Crystals of two elements: formation energy, density and mean nearest-neighbour distance

For 19 crystals of two elements we ran AM05 calculations in VASP. The table shows the resulting formation energy, density and mean nearest-neighbour distance.

| crystal | formation energy (eV/atom) | density (g/cm³) | mean nearest-neighbour distance (Å) |
|---|---|---|---|
| BaIn2 (Imma) | -0.51 | 6.46 | 3.15 |
| In2Ag (P4/mmm) | -0.02 | 8.35 | 2.88 |
| Mg3Sb2 (P-3m1) | -0.34 | 4.06 | 2.88 |
| YPt3 (Cu3Au type) | -0.97 | 16.80 | 2.87 |
| ThIr2 (cubic Laves) | -0.80 | 18.62 | 2.84 |
| In2Au (CdI2 type) | -0.11 | 10.49 | 2.82 |
| TiAu (CsCl type) | -0.32 | 12.25 | 2.78 |
| TiPd (CsCl type) | -0.46 | 8.36 | 2.71 |
| AlRe2 (I4/mmm) | -0.25 | 15.76 | 2.62 |
| GeTe2 (P4_12_12) | 0.06 | 5.46 | 2.61 |
| SiGe (I-4m2) | 0.22 | 5.05 | 2.56 |
| Ge7Sn (Pmm2) | 0.02 | 5.29 | 2.49 |
| NiCu (R-3m) | 0.01 | 9.45 | 2.47 |
| W2Si (P-31m) | 0.57 | 12.64 | 2.41 |
| SiGe (zinc blende) | 0.02 | 3.89 | 2.41 |
| NiSi2 (I4/mmm) | -0.12 | 5.16 | 2.32 |
| SnC (zinc blende) | 0.77 | 6.81 | 2.18 |
| SiC (zinc blende) | -0.26 | 3.22 | 1.89 |
| ThC12 (Fm-3m) | 1.77 | 6.67 | 1.58 |

BaIn2 comes out on top in mean nearest-neighbour distance, at 3.15 Å, while ThC12 sits at the bottom with 1.58 Å. Crystals with a larger mean nearest-neighbour distance tend to have a lower formation energy, though not in every case. An example that breaks the pattern: GeTe2 (mean nearest-neighbour distance 2.61 Å, formation energy 0.06 eV/atom) and SiC (mean nearest-neighbour distance 1.89 Å, formation energy -0.26 eV/atom). Although the mean nearest-neighbour distance of GeTe2 is larger, its formation energy is higher. Likewise, In2Ag and TiPd do not follow the pattern. Although the mean nearest-neighbour distance of In2Ag (2.88 Å) is larger than that of TiPd (2.71 Å), the formation energy of In2Ag (-0.02 eV/atom) is higher than that of TiPd (-0.46 eV/atom).